Below are the mean nearest-neighbour distance and density of states near the Fermi level of 13 films with (010) faces. Every value was computed with PBEsol using SIESTA.

```
crystal,crystal structure,film,mean nearest-neighbour distance (Å),DOS within 0.2 eV of the Fermi level (states/eV per atom)
TiVSi4(010),Amm2,3.5 Å,2.4808,1.16
Ba2CuO3(010),Immm,4.1 Å,2.1161,0.80
TiSi(010),Cmmm,10.3 Å,2.6242,0.71
Ca2Cu(010),Pnma,4.1 Å,2.6829,0.60
InPb(010),C2/m,3.4 Å,3.1581,0.57
YPt(010),Pnma,9.0 Å,2.8299,0.57
Al2CuAg2(010),Immm,3.9 Å,2.6115,0.53
Al2RuN3(010),Pmmn,8.3 Å,2.0204,0.52
NiPtGe2(010),P2_1/m,3.6 Å,2.4284,0.51
AuPdSn8(010),C222,17.4 Å,2.7931,0.43
PtSi(010),Pnma,5.4 Å,2.3935,0.40
Cu3Pt(010),C2/m,5.4 Å,2.4965,0.32
AuSe(010),–,"8 Å, Au at the surface",2.5234,0.29
```

In this set, AuSe(010) has the lowest density of states near the Fermi level, at 0.29 states/eV per atom, and TiVSi4(010) the highest density of states near the Fermi level, at 1.16 states/eV per atom. We see no consistent pattern between the density of states near the Fermi level and the mean nearest-neighbour distance among these entries. The density of states near the Fermi level of Al2CuAg2(010) and of Al2RuN3(010) is nearly identical, at 0.53 states/eV per atom and 0.52 states/eV per atom, yet the mean nearest-neighbour distance is 2.6115 Å for Al2CuAg2(010) and 2.0204 Å for Al2RuN3(010). Taking only the 3 crystals that contain silicon, the mean density of states near the Fermi level is 0.76 states/eV per atom. For the others it is 0.51 states/eV per atom.